**Point defects in crystals that contain oxygen: maximum gap near the Fermi level and maximum atomic spin moment**

The following 9 point defects in crystals that contain oxygen are listed with their maximum gap near the Fermi level and maximum atomic spin moment, as calculated in the unnamed plane-wave code with DD-RSH-CAM. All crystal structures come from a prior relaxation with HSE06.

| crystal | crystal structure | defect | max. gap near the Fermi level (eV) | max. spin moment of an atom (μB) |
|---|---|---|---|---|
| LaCO | C2/m | P-doped, cell of 24 atoms | 1.9 | 0.2 |
| In2Ge2O7 | C2/m | B-doped, cell of 33 atoms | 4.3 | 0.5 |
| LaVO4 | P2_1/c | P-doped, cell of 24 atoms | 3.4 | 0.8 |
| Mg2V2O7 | C2/m | O vacancy (4-fold site), cell of 32 atoms | 5.1 | 0.8 |
| Ba2SnO4 | I4/mmm | V-doped, cell of 35 atoms | 5.9 | 0.9 |
| In2O3 | R-3c | 25% Cu | 4.4 | 1.4 |
| SnO2 | Pbcn | 12.5% Mn | 4.8 | 3.1 |
| MnNiHO3 | Cmc2_1 | Au-doped, cell of 24 atoms | 4.0 | 3.6 |
| In2Si2O7 | C2/m | Fe-doped, cell of 44 atoms | 3.4 | 3.8 |

Of the crystals listed, V-doped Ba2SnO4 has the largest maximum gap near the Fermi level and P-doped LaCO the smallest. Maximum atomic spin moment and maximum gap near the Fermi level show no clear relation in this table.